### Minimum direct gap, effective hole mass and effective electron mass across crystals that contain zinc

Here are 8 crystals that contain zinc, each with its minimum direct gap, effective hole mass and effective electron mass. The numbers come from calculations with PBE, run in VASP. These calculations start from structures relaxed with r2SCAN.

| crystal | structure | minimum direct gap (eV) | hole mass (mₑ) | electron mass (mₑ) |
|---|---|---|---|---|
| TiZnCu2Se4 | I-42m | 0.6 | 1.49 | 1.15 |
| Mg6ZnO7 | R-3m | 3.6 | 1.59 | 0.43 |
| ZnSiN2 | R-3m | 2.8 | 0.68 | 0.43 |
| ZnCdSnO3 | Pmm2 | 0.8 | 1.03 | 0.40 |
| Mg4ZnO5 | C2/m | 4.0 | 1.24 | 0.33 |
| Zn2Pb3Te4Se | C2/m | 0.4 | 0.37 | 0.28 |
| ZnAg2SnS4 | Pmn2_1 | 0.4 | 0.29 | 0.11 |
| Zn4Te3Se | I-42m | 1.2 | 0.20 | 0.09 |

The effective hole mass and the effective electron mass mostly move together. A larger effective hole mass usually comes with a larger effective electron mass. Mg4ZnO5 and ZnSiN2 go against this tendency. Mg4ZnO5 has the larger effective hole mass, 1.24 mₑ against 0.68 mₑ. Yet its effective electron mass is smaller, 0.33 mₑ against 0.43 mₑ. Mg6ZnO7 has the largest effective hole mass in the table. The smallest belongs to Zn4Te3Se.